## Calculated density of states near the Fermi level, distance to the site's neighbours and change in volume per atom of point defects in crystals that contain germanium

The table lists the density of states near the Fermi level, distance to the site's neighbours and change in volume per atom of 10 point defects in crystals that contain germanium, calculated with PBEsol in VASP.

```
crystal    crystal structure                                                             defect  DOS within 0.4 eV of the Fermi level (states/eV per atom)  mean distance to neighbours (Å)  change in volume (%)
Si4Ge3C                  R3m  Sb-doped, +3% biaxial strain in the (111) plane, cell of 32 atoms                                                       0.15                            2.311                 1.004
Si2GeC                    Cm                                                             25% As                                                       0.15                            2.380                 0.194
SiGeSn2                 P3m1                                                             25% Ga                                                       0.19                            2.590                 0.610
Si4GeSn3                  P2                                                           16.7% As                                                       0.18                            2.598                -2.335
Ni4Si3Ge                  R3                                                           12.5% Pd                                                       0.40                            2.656                 3.162
Si2Ge3Sn                P3m1                                         Bi-doped, cell of 24 atoms                                                       0.16                            2.723                 3.149
GeSnSb2                  R3m                                                           12.5% Se                                                       0.34                            2.771                -1.448
BaHfGe2Cl                 Cc                                                             25% Sn                                                       0.43                            2.838                 3.784
Zr5Ge3              P6_3/mcm                                                           16.7% Sn                                                       0.53                            2.996                 2.478
CaPd2Ge2              I4/mmm                                         Sr-doped, cell of 25 atoms                                                       0.52                            3.311                 1.109
```

There is a general tendency for the distance to the site's neighbours to be larger in crystals where the density of states near the Fermi level is higher. The tendency does not hold for SiGeSn2 with 25% Ga and Bi-doped Si2Ge3Sn. With a density of states near the Fermi level of 0.19 states/eV per atom against 0.16 states/eV per atom, SiGeSn2 with 25% Ga still has a distance to the site's neighbours of 2.590 Å, which is smaller than the 2.723 Å of Bi-doped Si2Ge3Sn.